Calculated distance to the site's neighbours, density of states near the Fermi level and change in volume per atom of point defects in crystals that contain niobium

This table contains 7 point defects in crystals that contain niobium and their distance to the site's neighbours, density of states near the Fermi level and change in volume per atom, each calculated with PBEsol in the unnamed code.

| crystal | crystal structure | defect | mean distance to neighbours (Å) | DOS within 0.4 eV of the Fermi level (states/eV per atom) | change in volume (%) |
|---|---|---|---|---|---|
| NbAlRu2 | Heusler | Sn-doped, cell of 32 atoms | 2.71 | 0.283 | 1.10 |
| NbMo3As4 | Pm | Ge-doped, −1% biaxial strain in the (001) plane, cell of 32 atoms | 2.68 | 0.569 | 0.14 |
| NbC | rock salt | 3.7% N | 2.27 | 0.364 | -0.11 |
| Hf2Ta3NbN6 | P-6m2 | W-doped, cell of 48 atoms | 2.15 | 0.272 | -0.26 |
| TaNbC2 | C2/m | 12.5% Mo | 2.23 | 0.339 | -0.41 |
| Ba2NbFeO6 | P4/mmm | Ca-doped, cell of 30 atoms | 2.81 | 0.235 | -1.49 |
| NbRu3 | P4/mmm | 16.7% Cu, −1.6% biaxial strain in the (001) plane | 2.70 | 0.943 | -1.62 |

No consistent relation between the distance to the site's neighbours and the change in volume per atom is apparent here. Of the crystals listed, Sn-doped NbAlRu2 has the largest change in volume per atom (1.10 %) and NbRu3 with 16.7% Cu the smallest change in volume per atom (-1.62 %). Sn-doped NbAlRu2 and NbRu3 with 16.7% Cu match closely in distance to the site's neighbours (2.71 Å, 2.70 Å) but not in change in volume per atom (1.10 %, -1.62 %).